## Point defects in crystals that contain selenium: distance to the site's neighbours and maximum gap near the Fermi level

Listed below are 18 point defects in crystals that contain selenium together with their distance to the site's neighbours and maximum gap near the Fermi level, as calculated in GPAW at the PBEsol level.

| crystal | crystal structure | defect | mean distance to neighbours (Å) | max. gap near the Fermi level (eV) |
|---|---|---|---|---|
| GeSb2Te3Se | – | I-doped, sheet, cell of 28 atoms | 3.0247 | 0.666 |
| Sb2Te2Se | – | 25% As, sheet | 2.9553 | 0.590 |
| ScSb3Te2Se4 | – | Cd-doped, sheet, cell of 20 atoms | 2.9321 | 1.048 |
| BiSb3Se6 | – | Cd-doped, sheet, cell of 20 atoms | 2.8451 | 0.600 |
| Bi2Sb2Te5Se | – | 20% As, sheet | 2.7655 | 0.619 |
| Cd2HgSe2S | Imm2 | Sb-doped, cell of 30 atoms | 2.7275 | 0.700 |
| Zn4Te3Se | Amm2 | 6.25% Ga | 2.6924 | 0.534 |
| PtSe2 | – | Te-doped, sheet, cell of 36 atoms | 2.6266 | 1.298 |
| Cd4Se3S | Pm | 16.7% As | 2.5791 | 0.341 |
| In2HgSe4 | I-4 | Au-doped, cell of 35 atoms | 2.5782 | 0.368 |
| Zn2TeSe | P-4m2 | 25% Sb | 2.5661 | 0.454 |
| Zn6TeSeS4 | P3m1 | Au-doped, cell of 36 atoms | 2.5541 | 0.399 |
| Ga2InSe3 | – | 16.7% Ge, sheet | 2.5240 | 1.472 |
| Cd4SeS3 | P-43m | Ag-doped, cell of 32 atoms | 2.5040 | 0.698 |
| Cd6SeS5 | Cm | Zn-doped, cell of 36 atoms | 2.3920 | 0.983 |
| Cd3SeS2 | Cmc2_1 | 5.56% Al | 2.3738 | 0.900 |
| Zn2SeS | P3m1 | 25% P | 2.3585 | 0.548 |
| Ge2Se3S | C2 | V-doped, cell of 36 atoms | 2.2522 | 0.555 |

We find no clear pattern linking the distance to the site's neighbours to the maximum gap near the Fermi level in this set. The maximum gap near the Fermi level ranges from 0.341 eV for Cd4Se3S with 16.7% As up to 1.472 eV for Ga2InSe3 with 16.7% Ge.